The following table holds the mean nearest-neighbour distance and band gap of 10 crystals that contain gallium. Each value was obtained from a WC calculation in SIESTA 5.4.2.

| crystal | mean nearest-neighbour distance (Å) | band gap (eV) |
|---|---|---|
| GaIn5SbAs4P (Cm) | 2.5871 | 0.000 |
| GaIn3P4 (Pmm2) | 2.4699 | 0.718 |
| ScGaInBN4 (P2/m) | 1.7079 | 1.233 |
| GaIn2SbAs2 (P3m1) | 2.6271 | 0.000 |
| GaInSb2 (Ima2) | 2.7140 | 0.000 |
| Al2Ga3Sb3As2 (Cm) | 2.5349 | 0.329 |
| GaAl3N4 (Pmm2) | 1.9057 | 2.495 |
| LaGa3Cu (I4mm) | 2.5680 | 0.000 |
| Ga2HgS4 (I-4) | 2.3474 | 1.713 |
| GaIn3SbP3 (Pmm2) | 2.5170 | 0.000 |

The mean nearest-neighbour distance and the band gap broadly run in opposite directions. One exception is Al2Ga3Sb3As2. Its mean nearest-neighbour distance of 2.5349 Å exceeds the 2.5170 Å of GaIn3SbP3, but its band gap (0.329 eV) is larger than that of GaIn3SbP3 (0.000 eV). Averaged over the 5 crystals that contain antimony, the band gap is 0.066 eV. For the remaining crystals the mean is 1.232 eV.